Formation energy, Young's modulus, mean nearest-neighbour distance and maximum zone-centre phonon frequency without LO shift for crystals that contain tungsten

Below are 10 crystals that contain tungsten with their formation energy, Young's modulus, mean nearest-neighbour distance and maximum zone-centre phonon frequency without LO shift. Each value was computed in UPET at the PET-MAD-S 1.6+D3(BJ) level.

```
crystal     structure  formation energy (eV/atom)  Young's modulus (GPa)  mean nearest-neighbour distance (Å)  max. phonon at Γ, no LO shift (cm⁻¹)
WMoSe2S2        P-6m2                     -0.8706                    106                                 2.46                                 426.3
W2SnSe2S4          Cm                     -0.5695                     75                                 2.46                                 411.9
W4TeS7             Cm                     -0.8875                     85                                 2.43                                 411.3
WMoSe3S        Pmn2_1                     -0.7674                     79                                 2.49                                 410.0
WMoSe3S            Pm                     -0.7762                     84                                 2.46                                 398.9
W2Mo2TeSe7       P3m1                     -0.6238                     67                                 2.54                                 352.5
WMoTeSe3       Pmc2_1                     -0.5495                     78                                 2.55                                 326.5
W2TeSe3          C2/m                     -0.4762                     58                                 2.56                                 296.2
W2TeSe3        P2_1/m                     -0.4734                     69                                 2.56                                 295.6
WAsBr          P6_3mc                     -0.1764                     58                                 2.56                                 288.6
```

In most cases, where the mean nearest-neighbour distance is larger, the formation energy is higher. WMoSe3S (Pmn2_1) goes against this. Its mean nearest-neighbour distance is larger than that of W2SnSe2S4 (2.49 Å against 2.46 Å). Yet its formation energy is lower (-0.7674 eV/atom against -0.5695 eV/atom).